Calculated volume per atom, formation energy and band gap on the k-point mesh of crystals of space group C2/m

Calculated values, PBE+U in VASP: volume per atom, formation energy and band gap on the k-point mesh for 12 crystals of space group C2/m, one row per crystal. Gaps under 0.1 eV are given as zero. Do not count the mean atomic mass among the results. You can work it out from the formula.

| crystal | volume per atom (Å³) | formation energy (eV/atom) | gap on the k-point mesh (eV) | mean atomic mass (u) |
|---|---|---|---|---|
| Sr2Ti4Cr2O13 | 12.6 | −3.25 | 2.31 | 32.3 |
| V3MnF14 | 16.1 | −3.02 | 0.75 | 26.3 |
| Sr4V3O10 | 12.8 | −2.95 | 0.22 | 39.0 |
| Sr6V2ZnO12 | 13.9 | −2.87 | 1.28 | 42.1 |
| Rb2CrCo3F12 | 15.7 | −2.69 | 0.34 | 34.9 |
| Li3VGa3O8 | 9.9 | −2.30 | 1.85 | 27.3 |
| VMn3Ga2O8 | 11.4 | −2.18 | 0.40 | 34.5 |
| MnSbO3 | 12.8 | −1.76 | 0.00 | 44.9 |
| RbNa7Mn2O6 | 17.2 | −1.58 | 0.47 | 28.3 |
| NaFeSe2O8 | 14.3 | −1.43 | 1.97 | 30.4 |
| MgFe3Hg3O8 | 12.6 | −1.21 | 0.00 | 61.4 |
| GdPd3As2 | 18.3 | −0.78 | 0.00 | 104.4 |

The band gap on the k-point mesh and the mean atomic mass tend to move in opposite directions in this table. A crystal with a larger band gap on the k-point mesh will most often have a lower mean atomic mass. A few may break the pattern. The trend does not hold for every pair. Compare Sr2Ti4Cr2O13 with V3MnF14. The band gap on the k-point mesh of Sr2Ti4Cr2O13 is 2.31 eV, that of V3MnF14 is 0.75 eV. But the mean atomic mass of Sr2Ti4Cr2O13 is higher, at 32.3 u against 26.3 u.